The table lists the volume per atom and density of 9 crystals of space group R-3m, calculated with revPBE in Quantum ESPRESSO 7.5. No calculation is needed for the mean atomic mass, which is determined by the formula.

```
crystal  mean atomic mass (u)  volume per atom (Å³)  density (g/cm³)
CaMgS2                     32                  21.0            2.543
SrMgS2                     44                  23.1            3.169
TiAl                       37                  17.1            3.638
BaMgS2                     56                  25.5            3.674
AlCu                       45                  14.0            5.376
NbAl                       60                  17.6            5.665
In                        115                  28.7            6.638
TiRh                       75                  15.7            7.985
Bi                        209                  38.2            9.093
```

There is a broad tendency for the density and the mean atomic mass to rise together, with some exceptions. Compare TiAl and SrMgS2: the density is higher for TiAl (3.638 g/cm³ as opposed to 3.169 g/cm³), yet the mean atomic mass of TiAl is lower, at 37 u against 44 u. The lower density of SrMgS2 compared with TiAl, despite its heavier atoms, comes from its larger volume per atom, 23.1 Å³ against 17.1 Å³. As density is mean atomic mass over volume per atom, this accounts for the difference. Averaged over the 3 crystals that contain sulfur, the density is 3.129 g/cm³, compared with 6.399 g/cm³ for the others. The highest density here belongs to Bi (9.093 g/cm³), and the lowest to CaMgS2 (2.543 g/cm³).